For 7 crystals that contain indium, we calculated the mean nearest-neighbour distance, Debye temperature, minimum optical phonon frequency and longitudinal speed of sound with PBEsol, using the unnamed plane-wave code, and gathered the results in the table.

| crystal | structure | mean nearest-neighbour distance (Å) | elastic Debye temperature (K) | min. optical phonon at Γ (cm⁻¹) | longitudinal speed of sound (km/s) |
|---|---|---|---|---|---|
| Sc4InN5 | Immm | 2.22 | 757.74 | 117.7 | 8.64 |
| Al3In5As4P4 | Cm | 2.47 | 309.81 | 43.0 | 4.96 |
| GaIn2As2N | I-4m2 | 2.34 | 286.10 | 51.6 | 4.56 |
| In2Ru | Fddd | 2.78 | 293.13 | 42.3 | 4.49 |
| Al2In2BiAs3 | Amm2 | 2.56 | 242.77 | 15.4 | 4.08 |
| In3AgAs2Se2 | P-4m2 | 2.62 | 202.31 | 29.9 | 3.75 |
| In4GeSb2Se | I-42m | 2.69 | 198.32 | 37.8 | 3.56 |

- Sc4InN5 has the highest Debye temperature in the table, at 757.74 K, and In4GeSb2Se the lowest, at 198.32 K.
- Crystals with a higher Debye temperature tend to have a higher longitudinal speed of sound as well, though not in every case.
- Compare In2Ru with GaIn2As2N. In2Ru has a higher Debye temperature, 293.13 K against 286.10 K, and still its longitudinal speed of sound, at 4.49 km/s, is lower than that of GaIn2As2N, at 4.56 km/s.